Table of calculated formation energy, effective electron mass, volume per atom and band gap: crystals of space group Pmm2

The formation energy, effective electron mass, volume per atom and band gap of 13 crystals of space group Pmm2 are listed in the table below. All values were calculated with r2SCAN in VASP.

```
crystal	formation energy (eV/atom)	electron mass (mₑ)	volume per atom (Å³)	band gap (eV)
Al3SbAsP	-0.499	0.27	24.04	1.00
Cd3HgSe2S2	-0.627	0.08	27.32	0.72
Al4AsP3	-0.715	0.31	21.05	1.68
CsRb3Na2O6	-1.107	1.64	20.55	1.19
BaCaPI	-1.370	0.40	46.04	0.86
Sc3Al2GaN6	-1.538	0.39	10.13	1.34
Sc6AlInN8	-1.776	0.30	11.26	0.81
RbYTeO	-2.013	0.41	33.66	0.53
ZrSiGe2O6	-2.198	0.39	12.33	2.03
Zr2SnPbO6	-2.706	0.36	14.54	1.89
BaZr2PbO6	-3.200	0.71	14.80	3.89
KLaZr2O6	-3.541	0.71	14.22	3.75
BaSrHfTiO6	-3.598	0.71	13.35	2.96
```

The band gap is largest for BaZr2PbO6 (3.89 eV) and smallest for RbYTeO (0.53 eV). Across the table, a higher formation energy mostly coincides with a smaller band gap. An exception to this tendency is provided by Al4AsP3 and RbYTeO: Al4AsP3 has the higher formation energy of the two (-0.715 eV/atom against -2.013 eV/atom), yet its band gap (1.68 eV) is larger than that of RbYTeO (0.53 eV). A mean band gap of 2.89 eV is obtained for the 4 crystals that contain zirconium, and one of 1.23 eV for the rest.